**Computed values of minimum direct gaps for crystals that contain thallium**

This table holds calculated minimum direct gaps for 6 crystals that contain thallium. I ran the calculations in ABINIT at the PBEsol level. The crystal structures come from an earlier relaxation with PBE. I did not calculate the mean atomic mass. It follows directly from the formula of each crystal.

\begin{tabular}{lrrr}
\hline
crystal & structure & mean atomic mass (u) & minimum direct gap (eV) \\
\hline
TlClO4 & F-43m & 50.6 & 4.51 \\
TlIO4 & F-43m & 65.9 & 2.63 \\
Na2Tl2PBr & P4mm & 94.3 & 0.35 \\
Tl2BrCl & P4/mmm & 131.0 & 1.93 \\
TiTl2CdTe4 & I-42m & 134.9 & 1.00 \\
Tl2CdGeTe4 & I-42m & 138.0 & 0.41 \\
\hline
\end{tabular}

The minimum direct gap ranges from 0.35 eV for Na2Tl2PBr to 4.51 eV for TlClO4. As a rule, the mean atomic mass falls as the minimum direct gap rises in this table, though not in every case. One deviation concerns TiTl2CdTe4 and Na2Tl2PBr: with 1.00 eV against 0.35 eV, TiTl2CdTe4 has the larger minimum direct gap, yet its mean atomic mass, 134.9 u, is higher than the 94.3 u of Na2Tl2PBr.